Calculated volume per atom and formation energy of crystals of space group P6_3/mmc

The table lists the volume per atom and formation energy of 7 crystals of space group P6_3/mmc. All values were calculated with PET-MAD-S 1.6 in UPET.

| crystal | volume per atom (Å³) | formation energy (eV/atom) |
|---|---|---|
| InAg2 | 19.231 | 0.00 |
| InAu2 | 19.087 | -0.09 |
| CaLi2 | 28.495 | -0.02 |
| BaCuSb | 29.219 | -0.86 |
| Zr3Hf | 23.358 | -0.01 |
| Sc2Pb | 23.446 | -0.48 |
| InCu2 | 14.896 | 0.07 |

Of all the crystals, BaCuSb has the largest volume per atom. It is 29.219 Å³. At the other end stands InCu2, with 14.896 Å³. There is a trend. A larger volume per atom tends to go with a lower formation energy. The trend fails for Zr3Hf and InAu2. Their volume per atom values are 23.358 Å³ and 19.087 Å³. Their formation energy values are -0.01 eV/atom and -0.09 eV/atom. The formation energy of Zr3Hf is higher, although its volume per atom is larger. 3 crystals in the table contain indium. Their mean volume per atom is 17.738 Å³. The other crystals have a mean volume per atom of 26.130 Å³. Zr3Hf and Sc2Pb have nearly the same volume per atom, 23.358 Å³ and 23.446 Å³. Their formation energy differs clearly: -0.01 eV/atom against -0.48 eV/atom. Going down the group in InCu2 14.896 Å³, InAg2 19.231 Å³, InAu2 19.087 Å³, the volume per atom does not follow a single trend.